**Results for crystals that contain molybdenum: density, Fermi velocity and density of states near the Fermi level**

The following table holds density, Fermi velocity and density of states near the Fermi level of 10 crystals that contain molybdenum, as computed with LDA in GPAW. The mean atomic mass follows from the formula of each crystal and is no output of the calculations.

```
crystal	structure	mean atomic mass (u)	density (g/cm³)	mean Fermi velocity (×10⁵ m/s)	DOS within 0.2 eV of the Fermi level (states/eV per atom)
NbWMo2	Cmmm	117	12.518	7.57	0.5
RuMo	P4/mmm	99	11.669	6.38	1.0
HfMoN2	P4/mmm	76	12.058	5.19	0.6
TiTaMo2	Pmmm	105	11.291	4.89	1.1
CuMo	P4/nmm	80	9.962	4.22	0.6
Nb2RuMo	P4/mmm	96	10.257	4.12	0.5
MoC	zinc blende	54	7.335	4.00	0.6
IrMo2	fluorite	128	12.322	3.85	1.0
RuMoSi	half-Heusler	75	8.009	3.75	0.2
AlMo2	fluorite	73	7.223	3.47	1.2
```

The density spans from 7.223 g/cm³ for AlMo2 to 12.518 g/cm³ for NbWMo2. The table shows the mean atomic mass mostly following the density: higher density, higher mean atomic mass.

HfMoN2 and TiTaMo2 do not fit the tendency. With the higher density (12.058 g/cm³ against 11.291 g/cm³), HfMoN2 still has the lower mean atomic mass (76 u against 105 u). The comparison of TiTaMo2 and HfMoN2 follows from the volumes. The atoms of TiTaMo2 occupy 15.5 Å³ each, those of HfMoN2 only 10.4 Å³. With density given by mean atomic mass over volume per atom, TiTaMo2 ends up less dense even though its atoms are heavier.

LDA usually underestimates volumes slightly compared with measurement. The densities are therefore slightly too high.